## Computed lattice parameter c and minimum optical phonon frequency of crystals of space group P4_2/mmc

This table gives the lattice parameter c and minimum optical phonon frequency of 12 crystals of space group P4_2/mmc. The values come from r2SCAN calculations run in VASP.

| crystal | c (Å) | min. optical phonon at Γ (cm⁻¹) |
|---|---|---|
| AgO | 5.5485 | 116 |
| PtTe | 6.8095 | 80 |
| NiSe | 6.0648 | 136 |
| PtO | 5.3024 | 136 |
| TiH | 4.5632 | 205 |
| PtS | 6.1120 | 108 |
| PdO | 5.3706 | 157 |
| CuS | 6.0136 | 128 |
| CuSe | 6.3112 | 94 |
| ZrH | 4.9816 | 150 |
| CuO | 5.1317 | 165 |
| PtSe | 6.4337 | 92 |

- Among these crystals, the minimum optical phonon frequency is highest for TiH (205 cm⁻¹). It is lowest for PtTe (80 cm⁻¹).
- As a rule, a higher minimum optical phonon frequency comes with a smaller lattice parameter c. The trend is clear but not strict.
- NiSe and AgO form an exception. The minimum optical phonon frequency of NiSe is 136 cm⁻¹, against 116 cm⁻¹ for AgO. The lattice parameter c of NiSe is 6.0648 Å, which is larger than the 5.5485 Å of AgO.